Crystals that contain hafnium, shear modulus, mean nearest-neighbour distance and bulk modulus from calculation

The table lists the shear modulus, mean nearest-neighbour distance and bulk modulus of 15 crystals that contain hafnium, calculated with SevenNet-l3i5 in SevenNet.

| crystal | structure | shear modulus (GPa) | mean nearest-neighbour distance (Å) | bulk modulus (GPa) |
|---|---|---|---|---|
| HfVO4 | P2_1/m | 24.3 | 1.8853 | 106.4 |
| HfSi2PbO8 | Pmmm | 79.6 | 1.8948 | 178.4 |
| HfTi2VO8 | P-1 | 91.6 | 1.9663 | 216.5 |
| HfTiN2O | Cc | 83.8 | 1.9673 | 206.8 |
| HfIrRu2O8 | P2/m | 83.0 | 1.9848 | 251.2 |
| HfZnO3 | R3c | 72.5 | 2.0045 | 146.5 |
| ZrHfVN3 | Imm2 | 104.0 | 2.1648 | 250.8 |
| Hf2TiCN2 | P3m1 | 131.8 | 2.2187 | 232.5 |
| BaCaHf2O6 | P4/mmm | 88.2 | 2.2456 | 162.2 |
| Hf2SN2 | P6_3/mmc | 62.5 | 2.2571 | 165.8 |
| Zr2Hf2CN2 | R3m | 87.5 | 2.2782 | 205.2 |
| HfTiNbVSi8 | Cm | 62.2 | 2.5011 | 159.7 |
| HfVNi2 | P4/mmm | 25.7 | 2.5876 | 183.1 |
| Sc3ZrHf4Si4Ge4 | Cm | 49.7 | 2.6488 | 118.3 |
| HfTaSi | Pnma | 58.9 | 2.6541 | 150.7 |

Hf2TiCN2 has the highest shear modulus in the table (131.8 GPa), and HfVO4 has the lowest shear modulus (24.3 GPa). In most cases the bulk modulus is higher where the shear modulus is higher. Compared with HfVNi2, HfZnO3 has a higher shear modulus (72.5 GPa against 25.7 GPa), while its bulk modulus is lower (146.5 GPa against 183.1 GPa).